**Values of maximum gap near the Fermi level and substitution energy for germanium-doped crystals**

In the following table, 15 germanium-doped crystals are compared by their maximum gap near the Fermi level and substitution energy, as calculated with HSE06 in the unnamed plane-wave code.

| crystal | crystal structure | defect | max. gap near the Fermi level (eV) | substitution energy (eV) |
|---|---|---|---|---|
| ZrSiO4 | I4_1/amd | Ge-doped, cell of 36 atoms | 6.46 | 3.93 |
| LiTaO3 | R3c | Ge-doped, cell of 40 atoms | 3.13 | 9.67 |
| ScSiSe3 | – | Ge-doped, sheet, cell of 40 atoms | 2.15 | 0.52 |
| CaC2 | C2/m | Ge-doped, cell of 72 atoms | 2.12 | 2.60 |
| MoBi6O12 | R-3 | Ge-doped, cell of 57 atoms | 1.92 | -0.76 |
| MgCu2SiSe4 | Pmn2_1 | Ge-doped, cell of 32 atoms | 1.85 | 0.54 |
| BaTiO3 | R3m | Ge-doped, cell of 35 atoms | 1.74 | 9.58 |
| TaNO | C2/m | Ge-doped, cell of 36 atoms | 1.74 | 6.39 |
| BeS | zinc blende | Ge-doped, cell of 54 atoms | 1.31 | 6.08 |
| CuPN2 | I-42d | Ge-doped, cell of 32 atoms | 1.27 | 4.94 |
| CdSiP2 | I-42d | Ge-doped, cell of 40 atoms | 0.93 | 2.07 |
| Cu2ZnSnS4 | I-42m | Ge-doped, cell of 32 atoms | 0.68 | 2.56 |
| GaAgTe2 | I-42d | Ge-doped, cell of 32 atoms | 0.53 | 1.69 |
| Ca3SnO | Pm-3m | Ge-doped, cell of 40 atoms | 0.42 | 0.40 |
| Ga2In5As5P2 | R3m | Ge-doped, cell of 42 atoms | 0.36 | 1.86 |

The largest maximum gap near the Fermi level belongs to Ge-doped ZrSiO4 (6.46 eV), the smallest to Ge-doped Ga2In5As5P2 (0.36 eV). For the crystals listed, the maximum gap near the Fermi level varies without any clear dependence on the substitution energy. Taken as a group, the 4 crystals that contain silicon average 2.85 eV in maximum gap near the Fermi level. The others average 1.38 eV.

Defect energies here are for neutral defects, with atoms exchanged with the pure elements.